This table gathers calculated densities for 8 crystals that contain carbon. The calculations were done in MACE with MACE-MPA-0. Unlike the other columns, the mean atomic mass is not calculated here but taken from the formula.

| crystal | structure | density (g/cm³) | mean atomic mass (u) |
|---|---|---|---|
| P2C | Pa-3 | 3.36 | 24.7 |
| ZnCdC2O6 | R-3 | 4.54 | 29.8 |
| Ti2SiC | Pmm2 | 4.21 | 34.0 |
| Sc3AlC | Pm-3m | 3.18 | 34.8 |
| CrMoC2 | R-3m | 7.64 | 43.0 |
| Ti2FeSnC | P4/mmm | 6.87 | 56.5 |
| LaRh2B2C | I4/mmm | 7.99 | 63.1 |
| Hf8C5 | R-3m | 12.50 | 114.5 |

Hf8C5 has the highest density here, 12.50 g/cm³, while Sc3AlC has the lowest density, 3.18 g/cm³. As a rule of thumb for this table, the density is higher in crystals whose mean atomic mass is higher. Sc3AlC and ZnCdC2O6 go against this. Although Sc3AlC has the higher mean atomic mass of the two, 34.8 u against 29.8 u, its density is lower, 3.18 g/cm³ against 4.54 g/cm³. It may seem odd that Sc3AlC is less dense than ZnCdC2O6 while its atoms are heavier. The explanation is the volume per atom, which is 18.2 Å³ for Sc3AlC and 10.9 Å³ for ZnCdC2O6. Because density is the mean atomic mass divided by this volume, the larger room per atom decides the comparison.